Worked example with crystals of space group R-3m: band gaps

In this example, VASP 6.6.1 and TASK were used to calculate the band gaps for 10 crystals of space group R-3m, and the results are collected in the table below. Before these calculations, the crystal structures had been relaxed with r2SCAN. Strictly speaking, the mean atomic mass is not a result of these calculations but a value that follows from the formula.

<table>
<tr><th>crystal</th><th>mean atomic mass (u)</th><th>band gap (eV)</th></tr>
<tr><td>Li</td><td>6.94</td><td>0.0</td></tr>
<tr><td>BSb</td><td>66.28</td><td>0.0</td></tr>
<tr><td>B</td><td>10.81</td><td>1.5</td></tr>
<tr><td>CdSiN2</td><td>42.13</td><td>0.0</td></tr>
<tr><td>Al</td><td>26.98</td><td>0.0</td></tr>
<tr><td>Al4C3</td><td>20.57</td><td>2.0</td></tr>
<tr><td>ScAl2CNO</td><td>23.49</td><td>0.8</td></tr>
<tr><td>BAs</td><td>42.87</td><td>0.6</td></tr>
<tr><td>BP</td><td>20.89</td><td>1.1</td></tr>
<tr><td>Ge3Sn3N8</td><td>49.01</td><td>1.9</td></tr>
</table>

Within this table, knowing the band gap of a crystal does not help to predict its mean atomic mass in any clear way. Here is a series in which only one element moves down its group: BP 1.1 eV, BAs 0.6 eV, BSb 0.0 eV. The band gap drops with each step.